Calculated formation energy, mean nearest-neighbour distance and maximum zone-centre phonon frequency without LO shift of crystals of space group P4/mmm

For 9 crystals of space group P4/mmm we compute the formation energy, mean nearest-neighbour distance and maximum zone-centre phonon frequency without LO shift with PBE, using the unnamed code, and collect the results in the table below. Unlike the other columns, the mean atomic mass requires no calculation, since the formula determines it.

| crystal | formation energy (eV/atom) | mean nearest-neighbour distance (Å) | mean atomic mass (u) | max. phonon at Γ, no LO shift (cm⁻¹) |
|---|---|---|---|---|
| Li2TiMoO6 | -2.227 | 1.9904 | 25.37 | 822.65 |
| Nb3GeO8 | -2.112 | 2.1065 | 39.95 | 621.46 |
| K2TaNbO6 | -2.584 | 2.1782 | 44.80 | 785.80 |
| Ba2TiSnO6 | -2.625 | 2.1849 | 53.72 | 646.11 |
| LiHf2BiO6 | -2.466 | 2.2115 | 66.89 | 772.84 |
| ZrHfCd2O6 | -2.151 | 2.2281 | 59.05 | 775.75 |
| ZnGaCu2 | -0.064 | 2.6172 | 65.55 | 203.29 |
| YGa5Co | -0.465 | 2.6228 | 70.92 | 244.86 |
| Sn2TeS | -0.265 | 3.0817 | 99.27 | 96.12 |

On the whole, the maximum zone-centre phonon frequency without LO shift falls as the mean nearest-neighbour distance rises, although the trend admits exceptions. One exception concerns ZrHfCd2O6 and Nb3GeO8: ZrHfCd2O6 has the larger mean nearest-neighbour distance, 2.2281 Å compared with 2.1065 Å, but its maximum zone-centre phonon frequency without LO shift, 775.75 cm⁻¹, is higher than the 621.46 cm⁻¹ of Nb3GeO8. Averaged over the 6 crystals that contain oxygen, the maximum zone-centre phonon frequency without LO shift is 737.43 cm⁻¹. For the rest of the table it is 181.42 cm⁻¹. These calculations leave open whether each of the crystals can actually be made, and some are known only on paper.